Calculated densities of states near the Fermi level of crystals of space group I4/mcm

The following table contains calculated values of densities of states near the Fermi level for 13 crystals of space group I4/mcm. The calculations were carried out in VASP 6.6.1 with LDA. A different method, PBEsol, had been used to relax the crystal structures before these calculations were made. Unlike the other values, the mean atomic mass is not a calculated result. It is taken from the formula.

| crystal | DOS within 0.2 eV of the Fermi level (states/eV per atom) | mean atomic mass (u) |
|---|---|---|
| Fe2B | 0.997 | 41 |
| Co2B | 1.135 | 43 |
| SrRuO3 | 0.754 | 47 |
| Co2Ni | 1.241 | 59 |
| Co2Cu | 1.198 | 60 |
| Zr2Al | 1.099 | 70 |
| Zr2Si | 0.543 | 70 |
| Co2Pd | 1.313 | 75 |
| Zr2Fe | 0.996 | 79 |
| Zr2Ni | 1.026 | 80 |
| Zr2Cu | 1.270 | 82 |
| MnSn2 | 0.614 | 97 |
| CoSn2 | 0.493 | 99 |

The highest density of states near the Fermi level in the table is found for Co2Pd (1.313 states/eV per atom), and the lowest density of states near the Fermi level for CoSn2 (0.493 states/eV per atom). No clear relation between density of states near the Fermi level and mean atomic mass can be seen in this table. Clearly different values of mean atomic mass are obtained for Fe2B (41 u) and Zr2Fe (79 u), even though their density of states near the Fermi level is nearly the same (0.997 states/eV per atom and 0.996 states/eV per atom).